Results for point defects in crystals that contain carbon: change in volume per atom and maximum gap near the Fermi level

For 11 point defects in crystals that contain carbon, the change in volume per atom and maximum gap near the Fermi level come from calculations with PBE in VASP. The table collects them.

```
crystal  crystal structure                                                               defect  change in volume (%)  max. gap near the Fermi level (eV)
Si2SnC3               P3m1                                           Al-doped, cell of 24 atoms                 -3.07                               0.790
MgC2                I4/mmm                                            P-doped, cell of 24 atoms                 -1.08                               0.993
LiC                   Immm                    6.25% Mg, −1.5% biaxial strain in the (100) plane                 -0.92                               3.068
ZrSi5C6                 R3                                                              16.7% N                 -0.34                               1.119
SiSnC2              P6_3mc                                            N-doped, cell of 32 atoms                  0.03                               0.300
SiC                   Imm2  B-doped, +2.25% biaxial strain in the (110) plane, cell of 32 atoms                  0.49                               0.952
Si5SnC6               P3m1                                                                5% Ga                  0.68                               0.751
SiPbC2               P-4m2                                           Al-doped, cell of 32 atoms                  1.20                               0.925
Al2CS                  R3m   As-doped, −2% biaxial strain in the (0001) plane, cell of 28 atoms                  1.23                               0.646
SiCO4               C222_1                                                              12.5% N                  1.30                               4.733
C                  diamond                                           Al-doped, cell of 54 atoms                  3.41                               3.193
```

Al-doped C has the largest change in volume per atom in the table, 3.41 %. Al-doped Si2SnC3 has the smallest, -3.07 %. The change in volume per atom does not follow the maximum gap near the Fermi level in any clear way here. The mean change in volume per atom is -0.79 % for the 3 crystals that contain tin, and 0.66 % for the others.